Crystals that contain phosphorus: minimum direct gap and effective electron mass

This table holds minimum direct gap and effective electron mass for 11 crystals that contain phosphorus, all calculated in VASP at the LAK level. The crystal structures used here had been relaxed with PBEsol.

| crystal | minimum direct gap (eV) | electron mass (mₑ) |
|---|---|---|
| CsPH2O4 (P2_1/m) | 5.87 | 0.5 |
| Li4PCl (R-3m) | 1.25 | 0.4 |
| Al4InAs3P2 (R3m) | 2.03 | 0.4 |
| AlGa3P4 (R3m) | 2.64 | 0.4 |
| NaAg2PS4 (I-42m) | 2.74 | 0.3 |
| Ag3PS4 (Pmn2_1) | 1.84 | 0.3 |
| GaInBP3 (P3m1) | 0.69 | 0.2 |
| Ga5SbAs2P2 (R3m) | 0.30 | 0.2 |
| In2CuPS2 (I-4m2) | 0.57 | 0.1 |
| In7AsP6 (R3m) | 1.30 | 0.1 |
| In3AsP2 (Cm) | 1.22 | 0.1 |

The largest minimum direct gap in the table belongs to CsPH2O4 (5.87 eV), the smallest to Ga5SbAs2P2 (0.30 eV). As a rule, the effective electron mass is larger in crystals whose minimum direct gap is larger. Compare NaAg2PS4 and Li4PCl: minimum direct gap is 2.74 eV and 1.25 eV, effective electron mass is 0.3 mₑ and 0.4 mₑ. So NaAg2PS4 has the larger minimum direct gap but the smaller effective electron mass.